For 11 crystals of two elements, the density and volume per atom were obtained from PBE calculations carried out with the unnamed plane-wave code, and the results are collected in the following table.

| crystal | density (g/cm³) | volume per atom (Å³) |
|---|---|---|
| PdSb3 (Cu3Au type) | 8.15 | 24.03 |
| BeS (NiAs type) | 2.75 | 12.39 |
| Al2Ga (antifluorite) | 3.53 | 19.37 |
| Ga3Sb (I4/mmm) | 6.23 | 22.05 |
| BeBr (CsCl type) | 4.38 | 16.87 |
| GeSe5 (P-3m1) | 4.95 | 26.13 |
| TaO (Pnna) | 12.55 | 13.03 |
| MgSe3 (P-31m) | 3.35 | 32.39 |
| WB12 (Fm-3m) | 3.90 | 10.27 |
| CoSi3 (Fm-3m) | 4.64 | 12.81 |
| Mo2C3 (R-3m) | 5.56 | 13.62 |

The volume per atom ranges from 10.27 Å³ for WB12 to 32.39 Å³ for MgSe3. Within this set, the volume per atom does not follow the density in any recognizable way. Density may be written as mean atomic mass divided by volume per atom, where a mass in u and a volume in Å³ give g/cm³ after multiplication by 1.6605.